We computed formation energy, density and mean nearest-neighbour distance with MACE-MPA-0 in MACE for 10 crystals of two elements, and the table gives the results. The mean atomic mass simply comes from the formula and is not an output of the calculations.

\begin{tabular}{lrrrr}
\hline
crystal & formation energy (eV/atom) & density (g/cm³) & mean atomic mass (u) & mean nearest-neighbour distance (Å) \\
\hline
W5Mo (Cmmm) & -0.002 & 17.61 & 169.19 & 2.7460 \\
Zr5Si3 (P6\_3/mcm) & -0.806 & 5.89 & 67.55 & 2.7356 \\
CuBi (NiAs type) & 0.093 & 10.43 & 136.26 & 2.7159 \\
AlAu (Pnma) & -0.400 & 10.62 & 111.98 & 2.6219 \\
TiGe (P6\_3/mmc) & -0.125 & 4.62 & 60.25 & 2.5282 \\
TaAs (P-62m) & 0.130 & 10.63 & 127.94 & 2.5215 \\
NbSi (zinc blende) & 0.793 & 4.14 & 60.50 & 2.5068 \\
Pt2Si (P-62m) & -0.617 & 15.64 & 139.41 & 2.4280 \\
Si7Ge (Cm) & 0.003 & 2.67 & 33.65 & 2.3730 \\
Ga2O3 (Cmcm) & -1.751 & 6.49 & 37.49 & 1.9701 \\
\hline
\end{tabular}

If you compare crystals two at a time, the one with the higher density mostly also has the higher mean atomic mass. The tendency does not hold for Ga2O3 compared with NbSi. Although the density of Ga2O3 is higher, at 6.49 g/cm³ against 4.14 g/cm³, its mean atomic mass of 37.49 u is lower than the 60.50 u of NbSi. Although the atoms of NbSi are heavier than those of Ga2O3, NbSi is the less dense of the two. This comes down to volume per atom: 24.3 Å³ for NbSi against 9.6 Å³ for Ga2O3.